# A comparison of density of states near the Fermi level, volume per atom and formation energy among crystals that contain tantalum

For each of 14 crystals that contain tantalum, we calculated the density of states near the Fermi level, volume per atom and formation energy with LDA, using GPAW.

| crystal | structure | DOS within 0.2 eV of the Fermi level (states/eV per atom) | volume per atom (Å³) | formation energy (eV/atom) |
|---|---|---|---|---|
| TaNb5 | P2/m | 1.40 | 17.049 | -0.01 |
| TaRuWMo | F-43m | 0.75 | 15.088 | -0.08 |
| ZrTaC2 | P-6m2 | 0.69 | 11.907 | -0.22 |
| TaS | NiAs type | 0.59 | 14.679 | -1.01 |
| HfTaSiC | R3m | 0.57 | 14.160 | -0.61 |
| TaAsI | P-6m2 | 0.56 | 21.930 | -0.21 |
| TaV3C4 | Pm-3m | 0.53 | 9.233 | -0.51 |
| TaWMo2 | Heusler | 0.46 | 15.528 | -0.14 |
| Ta2VC3 | Immm | 0.42 | 10.100 | -0.60 |
| TaNbWC3 | P3m1 | 0.39 | 10.491 | -0.41 |
| TaNbC2 | R-3m | 0.34 | 10.736 | -0.68 |
| TaB2 | P6/mmm | 0.31 | 8.838 | -0.72 |
| Ta2NbC3 | P-3m1 | 0.30 | 10.729 | -0.69 |
| ScTaN2 | P6_3/mmc | 0.02 | 10.276 | -2.10 |

The density of states near the Fermi level ranges from 0.02 states/eV per atom for ScTaN2 to 1.40 states/eV per atom for TaNb5. Sorting the table by formation energy shows the density of states near the Fermi level mostly increasing along with it. The trend has exceptions. TaNbWC3 has a higher formation energy than TaS (-0.41 eV/atom against -1.01 eV/atom), yet its density of states near the Fermi level, 0.39 states/eV per atom, is lower than that of TaS, 0.59 states/eV per atom. TaWMo2 and HfTaSiC also go against the tendency: TaWMo2 has the higher formation energy (-0.14 eV/atom against -0.61 eV/atom), yet its density of states near the Fermi level is lower than that of HfTaSiC (0.46 states/eV per atom against 0.57 states/eV per atom).